## A table of transverse speed of sound and c-axis lattice thermal conductivity at 300 K for crystals of space group I-4m2

We used UPET 0.3.1 with PET-OMAD-S to calculate the transverse speed of sound and c-axis lattice thermal conductivity at 300 K of 10 crystals of space group I-4m2. The table shows what came out.

| crystal | transverse speed of sound (km/s) | c-axis lattice thermal conductivity at 300 K (W/(m K)) |
|---|---|---|
| B3PN2 | 8.36 | 141 |
| Al2InN3 | 4.14 | 48 |
| Ga2InP3 | 2.88 | 31 |
| AlGa4Sb5 | 2.25 | 18 |
| Al2InAsP2 | 3.05 | 16 |
| Al2InAs3 | 2.61 | 12 |
| Al3As2N | 3.49 | 11 |
| Mg2CdS3 | 2.37 | 6 |
| In2CuAsS2 | 2.11 | 4 |
| KLiCdTe2 | 1.30 | 0 |

B3PN2 comes out with the highest transverse speed of sound in the table, 8.36 km/s, while KLiCdTe2 has the lowest, 1.30 km/s. When we compare the c-axis lattice thermal conductivity at 300 K with the transverse speed of sound, we see that a higher c-axis lattice thermal conductivity at 300 K usually comes with a higher transverse speed of sound.

AlGa4Sb5 and Al3As2N depart from this pattern. The c-axis lattice thermal conductivity at 300 K is higher for AlGa4Sb5 (18 W/(m K)) than for Al3As2N (11 W/(m K)), yet the transverse speed of sound of AlGa4Sb5, at 2.25 km/s, is lower than the 3.49 km/s found for Al3As2N. On average, the transverse speed of sound is 5.33 km/s for the 3 crystals that contain nitrogen and 2.37 km/s for the rest.